The volume per atom and refractive index of 14 crystals of three elements are listed in the table below. All values were calculated with PBE in VASP.

| crystal | structure | volume per atom (Å³) | long-wavelength refractive index |
|---|---|---|---|
| MgAl2O4 | spinel | 9.7 | 1.752 |
| MgHfO3 | R3m | 14.1 | 1.973 |
| La2MoO6 | R-3 | 20.4 | 2.047 |
| Li4HN | I4_1/a | 9.6 | 2.288 |
| Li8TiO6 | R-3 | 8.4 | 1.938 |
| RbCdF3 | cubic perovskite | 18.3 | 1.545 |
| GaAlP2 | P-4m2 | 20.9 | 3.055 |
| Rb2PtCl6 | Fm-3m | 29.6 | 1.746 |
| LiIO3 | P6_3 | 13.9 | 1.908 |
| Cs3BrCl2 | P-3m1 | 39.0 | 1.673 |
| Cs3Sb2I9 | P-3m1 | 49.4 | 2.267 |
| HfGeO4 | I-4m2 | 12.6 | 2.060 |
| WTeO6 | R-3 | 12.8 | 2.464 |
| Mg4PI5 | P-62m | 35.8 | 2.126 |

When the crystals are compared by volume per atom, no consistent pattern in the refractive index emerges.